This table contains 6 point defects in crystals that contain niobium. Their density of states near the Fermi level, substitution energy and distance to the site's neighbours were not taken from experiment but calculated with HSE06 in the unnamed code.

```
crystal,crystal structure,defect,DOS within 0.4 eV of the Fermi level (states/eV per atom),substitution energy (eV),mean distance to neighbours (Å)
Ta2Nb4C3,Cm,"W-doped, cell of 27 atoms",0.25,0.8,2.1441
NbN,WC type,"Sn-doped, cell of 36 atoms",0.16,5.8,2.3499
Nb2C,CdI2 type,"Si-doped, cell of 27 atoms",0.34,3.4,2.3559
TaNb3Al12,P2/m,"Ga-doped, cell of 32 atoms",0.12,0.1,2.8210
Nb,bcc,"Pt-doped, cell of 32 atoms",1.06,-2.0,2.8455
Nb3Te,Pm-3n,"Se-doped, cell of 32 atoms",0.40,0.3,2.8871
```

In general, a higher substitution energy goes with a smaller distance to the site's neighbours in this table, although the relation does not hold for every pair. An exception to this tendency is Sn-doped NbN: its substitution energy is higher than that of W-doped Ta2Nb4C3 (5.8 eV against 0.8 eV), yet its distance to the site's neighbours is larger (2.3499 Å against 2.1441 Å). The distance to the site's neighbours ranges from 2.1441 Å for W-doped Ta2Nb4C3 to 2.8871 Å for Se-doped Nb3Te.

The defects are neutral, and their energies are given for atoms exchanged with the pure elements.